This table brings together 15 crystals that contain sodium and reports their effective electron masses, which we compute with LDA in CP2K. We take the geometries from an earlier relaxation with r2SCAN. Unlike the other columns, the mean atomic mass needs no calculation, since the formula fixes it.

```
crystal       structure  electron mass (mₑ)  mean atomic mass (u)
Na3AlP2            Ibam                0.20                    26
Na2Zn2O3       P4_32_12                0.24                    32
Na2La2Sn3O10     I4/mmm                0.27                    49
K2Na2H4SeS3          Cm                0.31                    25
K4Na4I3ClO2        Amm2                0.32                    50
K4Na4ICl3O2        Amm2                0.37                    37
CsNaCl2            Cmcm                0.39                    57
KNaCl2             Cmcm                0.43                    33
CsK2NaCl4          Amm2                0.45                    47
K3NaSe2O8         P-3m1                0.54                    30
Na2La2Ti3O10     I4/mmm                0.55                    37
NaMnPO4            Pnma                0.90                    25
NaY2FeO6            R-3                1.49                    35
Cs2NaLaCl6       P4/mmm                1.52                    64
NaScF4              P-6                7.98                    24
```

The effective electron mass and the mean atomic mass show no clear relation in this table. At the top of the range in effective electron mass stands NaScF4 with 7.98 mₑ. At the bottom stands Na3AlP2 with 0.20 mₑ.